We calculated the band gap and formation energy of 15 crystals of space group C2 that contain sulfur with PBEsol, running the calculations in Quantum ESPRESSO 7.5. The table gathers the results. The mean atomic mass was not calculated in the usual sense. You can get it from the formula alone.

```
crystal       band gap (eV)  formation energy (eV/atom)  mean atomic mass (u)
GeSeS                   1.7                      -0.277                  61.2
Cd4Hg2Te4SeS            0.0                      -0.314                 122.7
Zn4Hg2Te4SeS            0.2                      -0.341                 107.0
ZnHgSnSe2S2             0.8                      -0.398                  86.7
Fe2Se2S                 0.0                      -0.398                  60.3
SiSnS4                  1.6                      -0.412                  45.8
ZnCdCu4Sn2S8            0.0                      -0.462                  57.9
Zn4Te2SeS               0.9                      -0.522                  78.5
SiS2                    2.2                      -0.526                  30.7
Ga2Cu2SeS3              0.5                      -0.574                  55.2
Li6HS2I                 2.9                      -1.045                  23.4
Li6HS2Br                3.0                      -1.096                  18.7
Li6HS2Cl                3.1                      -1.129                  14.2
Sc2BiSbS4               0.0                      -1.256                  68.6
Li4C2SO5                3.6                      -1.698                  13.7
```

A crystal with a larger band gap will, more often than not, have a lower mean atomic mass. Not every pair follows this rule. ZnHgSnSe2S2 has a larger band gap than ZnCdCu4Sn2S8 (0.8 eV against 0.0 eV), yet its mean atomic mass is higher: 86.7 u against 57.9 u.